**Crystals of two elements: density and volume per atom**

For 14 crystals of two elements, the table reports the density and volume per atom, computed at the PBE level in VASP 6.6.1. The column of mean atomic mass is computed from composition, not from the calculations.

| crystal | structure | density (g/cm³) | volume per atom (Å³) | mean atomic mass (u) |
|---|---|---|---|---|
| ZrTa3 | P6_3/mmc | 12.8 | 20.6 | 159 |
| GaMo | P6/mmm | 7.8 | 17.6 | 83 |
| PbAs3 | I4/mmm | 7.8 | 23.0 | 108 |
| Zr7B | P-6m2 | 6.2 | 21.7 | 81 |
| Ge3Sn2 | P4/mmm | 6.0 | 25.0 | 91 |
| As5S | P6/mmm | 5.5 | 20.4 | 68 |
| Zr2F3 | R-3m | 4.8 | 16.7 | 48 |
| ZnS | P3_221 | 4.1 | 19.8 | 49 |
| ScSi3 | P4mm | 3.3 | 16.1 | 32 |
| Al8N7 | Cm | 3.1 | 11.3 | 21 |
| CaS4 | Pm-3m | 2.8 | 20.0 | 34 |
| Al2H | P-1 | 2.4 | 12.8 | 18 |
| Cs4H | Pm-3m | 2.3 | 75.5 | 107 |
| Be3S2 | Imm2 | 1.9 | 16.1 | 18 |

Across the table, the density mostly rises with the mean atomic mass, though not in every case. One case that departs from this is Cs4H, whose mean atomic mass of 107 u exceeds the 48 u of Zr2F3, while its density of 2.3 g/cm³ is lower than the 4.8 g/cm³ of Zr2F3. Density is the mean atomic mass divided by the volume per atom. For Cs4H the volume per atom is 75.5 Å³ and for Zr2F3 it is 16.7 Å³, and this larger volume makes Cs4H less dense than Zr2F3 despite its heavier atoms.